This table covers 10 crystals of three elements and gives maximum zone-centre phonon frequency without LO shift and formation energy for each. The values come from PBEsol calculations run in the unnamed code.

```
crystal,structure,"max. phonon at Γ, no LO shift (cm⁻¹)",formation energy (eV/atom)
MgHg4S5,I-4m2,343,-0.4405
Zr6ZnSb2,P-62m,253,-0.5832
Si2GeC,P3m1,706,0.3195
Y3InN4,C2/m,560,-1.3313
MoSiO5,Amm2,897,-2.0204
Ta4WMo5,P4/mmm,258,-0.1735
La5As4P,Immm,233,-1.5394
InBiS2,P-6m2,271,-0.1233
Ta2NbC3,P-62c,797,-0.1250
RbFe2Bi2,I4/mmm,236,0.1067
```

The highest formation energy belongs to Si2GeC (0.3195 eV/atom), and the lowest formation energy to MoSiO5 (−2.0204 eV/atom). No clear link between formation energy and maximum zone-centre phonon frequency without LO shift appears here.